Computed densities across crystals of space group P6_3mc

Here are 6 crystals of space group P6_3mc, with their densities as calculated with rSCAN using GPAW. Mean atomic mass comes straight from the formula rather than from the calculations.

```
crystal  density (g/cm³)  mean atomic mass (u)
SiC                  3.2                  20.0
MgZn2O3              4.8                  33.8
GeC                  5.9                  42.3
LiGaGe               4.8                  49.8
LiCuSb               5.9                  64.1
SnC                  6.8                  65.4
```

SnC tops the list for density with 6.8 g/cm³, while SiC comes last with 3.2 g/cm³. As a rule, density and mean atomic mass rise together in this table. Not every pair fits. With a density of 5.9 g/cm³, GeC is ahead of LiGaGe at 4.8 g/cm³, but its mean atomic mass of 42.3 u is lower than the 49.8 u of LiGaGe. Roomier packing explains it. In LiGaGe the volume per atom is 17.215 Å³, while in GeC it is 11.919 Å³, so LiGaGe ends up less dense despite its heavier atoms.